Table of computed formation energy, density and mean nearest-neighbour distance for crystals of space group P-4m2

The table below lists the formation energy, density and mean nearest-neighbour distance of 8 crystals of space group P-4m2. All values were calculated with r2SCAN in the unnamed code.

| crystal | formation energy (eV/atom) | density (g/cm³) | mean nearest-neighbour distance (Å) |
|---|---|---|---|
| In2Cu2SnSb | 0.016 | 7.58 | 2.768 |
| Ba3Ca3InBiO2 | -1.576 | 5.25 | 2.741 |
| TiAl2GaSb4 | -0.150 | 4.55 | 2.681 |
| TlCuSnN2 | 0.683 | 7.61 | 2.291 |
| TaBiO4 | -2.127 | 10.14 | 2.123 |
| NbInO4 | -2.381 | 6.70 | 2.018 |
| NbGaO4 | -2.455 | 6.12 | 1.922 |
| NbAlO4 | -2.879 | 5.18 | 1.896 |

Among the crystals in the table, TlCuSnN2 has the highest formation energy, at 0.683 eV/atom, and NbAlO4 has the lowest formation energy, at -2.879 eV/atom. Crystals with a larger mean nearest-neighbour distance generally have a higher formation energy as well, although the relation is not strict. Ba3Ca3InBiO2 and TlCuSnN2 do not follow the tendency. The mean nearest-neighbour distance is 2.741 Å for Ba3Ca3InBiO2 and 2.291 Å for TlCuSnN2, so larger for Ba3Ca3InBiO2, while the formation energy of Ba3Ca3InBiO2 (-1.576 eV/atom) is lower than that of TlCuSnN2 (0.683 eV/atom). For In2Cu2SnSb the mean nearest-neighbour distance is 2.768 Å and for Ba3Ca3InBiO2 it is 2.741 Å, almost the same value, while the formation energy amounts to 0.016 eV/atom for the former and -1.576 eV/atom for the latter.